# Computed Young's modulus, minimum optical phonon frequency and lattice parameter a of selected crystals of space group P4mm that contain carbon

For 10 crystals of space group P4mm that contain carbon, the Young's modulus, minimum optical phonon frequency and lattice parameter a given here were calculated with MACE-MPA-0, using MACE 0.3.16.

| crystal | Young's modulus (GPa) | min. optical phonon at Γ (cm⁻¹) | a (Å) |
|---|---|---|---|
| Hf3CrC2N2 | 357 | 47 | 3.209 |
| Hf3MoC2N2 | 378 | 89 | 3.216 |
| ScCoBC | 149 | 89 | 3.412 |
| YFeBC | 75 | 46 | 3.616 |
| Mg2Co3Ni3C2 | 189 | 95 | 3.788 |
| Mn3Zn2Cr3C2 | 209 | 95 | 3.884 |
| KTi2PC | 49 | 93 | 4.025 |
| Mn3In2Ru3C2 | 222 | 74 | 4.064 |
| CeB5C | 267 | 190 | 4.106 |
| LaB5C | 281 | 161 | 4.166 |

Of all entries, the lattice parameter a is largest for LaB5C and smallest for Hf3CrC2N2, the values being 4.166 Å and 3.209 Å respectively. A tendency can be seen for the minimum optical phonon frequency to be higher in those crystals whose lattice parameter a is larger. One departure from this pattern concerns Mn3In2Ru3C2 and Mg2Co3Ni3C2. The lattice parameter a of Mn3In2Ru3C2 is larger (4.064 Å against 3.788 Å), while its minimum optical phonon frequency is lower (74 cm⁻¹ against 95 cm⁻¹).